Here are 8 crystals that contain boron. The columns show mean nearest-neighbour distance and density. These are calculated values. The method is PET-OMAD-S, and the program is UPET. One column is not computed: the mean atomic mass. It is taken from the formula.

```
crystal           mean nearest-neighbour distance (Å)  density (g/cm³)  mean atomic mass (u)
BC2N (Pmm2)                                    1.5435              3.5                 12.21
ScGa2B3N6 (P3m1)                               1.6952              4.7                 25.07
GaB2AsN2 (P3m1)                                1.6545              5.2                 32.38
AlIn2BN4 (P3m1)                                1.8313              5.7                 40.43
LuBO3 (R-3c)                                   1.5559              6.7                 46.76
Al4BSb2As3 (Cm)                                2.4078              4.2                 58.70
AlGaBSb3 (Imm2)                                2.4885              5.3                 78.80
CoW2B2 (Immm)                                  2.0990             14.8                 89.65
```

A higher mean atomic mass mostly goes with a larger mean nearest-neighbour distance. The link is not strict. Not every pair fits. LuBO3 has the higher mean atomic mass, 46.76 u compared with 25.07 u for ScGa2B3N6. Its mean nearest-neighbour distance, 1.5559 Å, is smaller than the 1.6952 Å of ScGa2B3N6. Among these crystals, AlGaBSb3 has the largest mean nearest-neighbour distance. BC2N has the smallest one.